The table lists the band gaps of 11 crystals that contain phosphorus, calculated with evGW0@r2SCAN in VASP. The geometries are those obtained from an earlier relaxation with r2SCAN. The mean atomic mass listed in the table follows from the formula of each crystal rather than from the computed results.

| crystal | band gap (eV) | mean atomic mass (u) |
|---|---|---|
| CdP2 (Pna2_1) | 2.20 | 58.12 |
| AgP2 (P2_1/c) | 1.10 | 56.61 |
| AlBPN (P3m1) | 2.37 | 20.69 |
| Rb2Mg2SbP (P4mm) | 2.17 | 62.05 |
| Na2Mg2SbP (P4mm) | 1.93 | 41.22 |
| Ag6AsPSe8 (Pm) | 1.02 | 86.56 |
| K2Mg2SbP (P4mm) | 2.33 | 46.59 |
| In3AsP2 (I-4m2) | 0.91 | 80.22 |
| Cs2Mg2SbP (P4mm) | 2.05 | 77.86 |
| Ag3PSe4 (Pmn2_1) | 1.35 | 83.81 |
| AlGa2P3 (I-4m2) | 2.37 | 43.23 |

No monotonic trend of the band gap is found along the series Na2Mg2SbP 1.93 eV, K2Mg2SbP 2.33 eV, Rb2Mg2SbP 2.17 eV, Cs2Mg2SbP 2.05 eV, although only a single element is replaced by the next one down its group. For most crystals in the table, a higher mean atomic mass is accompanied by a smaller band gap.

An exception to this tendency is CdP2: its mean atomic mass is higher than that of Na2Mg2SbP (58.12 u against 41.22 u), yet its band gap is larger (2.20 eV against 1.93 eV). The 3 crystals that contain silver have a mean band gap of 1.16 eV, the remaining ones a mean of 2.04 eV.